### Computed gap between filled and empty levels and defect formation energy of selected point defects in crystals that contain molybdenum

Listed below are the gap between filled and empty levels and defect formation energy of 10 point defects in crystals that contain molybdenum. All values were calculated at the r2SCAN+D3(BJ) level, with GPAW used throughout.

```
crystal     crystal structure                                                      defect  gap between filled and empty levels (eV)  defect formation energy (eV)
WMo3Se2S6                  Cm                  Mo vacancy (site 1 of 3), cell of 23 atoms                                      0.10                           6.0
Mo4Se3S5                   Cm           Se-on-Mo antisite (site 1 of 4), cell of 24 atoms                                      0.00                           6.2
WMo3S8                   Pmm2            W-on-Mo antisite (site 2 of 3), cell of 24 atoms                                      0.96                           0.2
W2MoTeS5                   Cm                   S vacancy (site 1 of 5), cell of 26 atoms                                      0.43                           3.3
Mo2TeSe3                 P3m1                                Te vacancy, cell of 23 atoms                                      0.34                           2.3
W2Mo2Se7S                P3m1    S-on-W antisite (next to 3 S and 3 Se), cell of 36 atoms                                      0.00                           5.0
WMoS4                   P-6m2                                Mo vacancy, cell of 23 atoms                                      0.00                           7.2
Mo3TeSeS4                  Cm            Se-on-S antisite (site 2 of 4), cell of 27 atoms                                      0.92                           0.5
Mo4Te3SeS4                 Cm  Te-on-Mo antisite (next to 4 S and 2 Te), cell of 24 atoms                                      0.06                           5.1
WMoSe3S                  P3m1                           S-on-W antisite, cell of 24 atoms                                      0.06                           5.0
```

Where the gap between filled and empty levels is larger, the defect formation energy is mostly lower. The Mo vacancy in WMo3Se2S6 goes against this: its gap between filled and empty levels is larger than that of the S-on-W antisite in W2Mo2Se7S (0.10 eV against 0.00 eV), yet its defect formation energy is higher (6.0 eV against 5.0 eV). The defects are treated as neutral, and their energies refer to atoms exchanged with the pure elements.